**On the net spin moment per atom, degree of spin polarisation near the Fermi level and Fermi velocity of crystals of three elements**

For 7 crystals of three elements, the table gives the net spin moment per atom, degree of spin polarisation near the Fermi level and Fermi velocity as calculated with rSCAN in GPAW.

| crystal | net moment per atom (μB) | degree of spin polarisation (%) | mean Fermi velocity (×10⁵ m/s) |
|---|---|---|---|
| NiRh2Sn (Heusler) | 0.3 | 83.59 | 1.8 |
| VNiSi (half-Heusler) | 0.3 | 95.76 | 1.4 |
| NiMoSi (half-Heusler) | 0.6 | 34.87 | 1.7 |
| NiReGe (half-Heusler) | 0.9 | 14.05 | 4.1 |
| NbMnRu2 (Heusler) | 1.1 | 69.89 | 3.7 |
| NiReBi (half-Heusler) | 1.2 | 12.63 | 5.4 |
| MnRh2Sn (Heusler) | 1.3 | 50.98 | 5.9 |

No crystal here exceeds MnRh2Sn in Fermi velocity, and none falls below VNiSi. On the whole, a larger net spin moment per atom goes with a higher Fermi velocity. NiMoSi and NiRh2Sn go against this tendency: NiMoSi has the larger net spin moment per atom of the two (0.6 μB against 0.3 μB), yet its Fermi velocity, 1.7 ×10⁵ m/s, is lower than that of NiRh2Sn, 1.8 ×10⁵ m/s.